Calculated minimum direct gap, density, maximum zone-centre phonon frequency without LO shift and minimum optical phonon frequency for crystals of four elements

Here we compare minimum direct gap, density, maximum zone-centre phonon frequency without LO shift and minimum optical phonon frequency for 7 crystals of four elements. The values come from calculations with PBE, run in VASP 6.6.1.

| crystal | structure | minimum direct gap (eV) | density (g/cm³) | max. phonon at Γ, no LO shift (cm⁻¹) | min. optical phonon at Γ (cm⁻¹) |
|---|---|---|---|---|---|
| MgCdPCl | Pmm2 | 1.64 | 3.103 | 384.6 | 53.03 |
| ScInAsN | P3m1 | 0.20 | 4.945 | 453.1 | 83.05 |
| Mg2TaAlO6 | P4/mmm | 2.53 | 5.125 | 820.1 | -191.42 |
| TiSiN2O | Cc | 2.43 | 2.768 | 930.9 | 144.51 |
| Al2Ga2InSb5 | Imm2 | 0.17 | 4.864 | 307.0 | 38.84 |
| TiCd2GeO6 | R3 | 2.31 | 6.066 | 644.5 | 103.11 |
| LiIn2CuSe4 | I-4 | 0.41 | 4.886 | 339.9 | 57.72 |

Compare the two ends. TiCd2GeO6 shows the highest density, 6.066 g/cm³. TiSiN2O shows the lowest density, 2.768 g/cm³. No clear link between minimum optical phonon frequency and density appears here. In phonon tables, imaginary frequencies are usually listed as negative numbers. That convention is used here too. Any such value means this form of the structure is not stable.